### Table of net spin moment per atom, lattice parameter a and band gap for crystals of space group F-43m that contain oxygen

This memo reports net spin moment per atom, lattice parameter a and band gap for 11 crystals of space group F-43m that contain oxygen. All values come from PBE calculations in VASP.

| crystal | net moment per atom (μB) | a (Å) | band gap (eV) |
|---|---|---|---|
| BaSrTbTaO6 | 0.60 | 8.505 | 0.60 |
| SrEuZrHfO6 | 0.70 | 8.305 | 0.26 |
| CsLaTaFeO6 | 0.50 | 8.155 | 0.23 |
| CaEuHfTiO6 | 0.70 | 8.022 | 0.00 |
| MgAl4CuO8 | 0.07 | 8.169 | 0.00 |
| Al4CdCuO8 | 0.07 | 8.337 | 0.00 |
| MoBrO | 0.99 | 10.271 | 0.00 |
| SrCaFePbO6 | 0.35 | 8.107 | 0.00 |
| NdTaZnPbO6 | 0.30 | 8.067 | 0.00 |
| CaNdTaZnO6 | 0.30 | 7.991 | 0.00 |
| NaLiTi4O8 | 0.02 | 8.591 | 0.00 |

The lattice parameter a gives no useful indication of the band gap here. MoBrO tops the table in lattice parameter a with 10.271 Å. CaNdTaZnO6 sits at the bottom with 7.991 Å.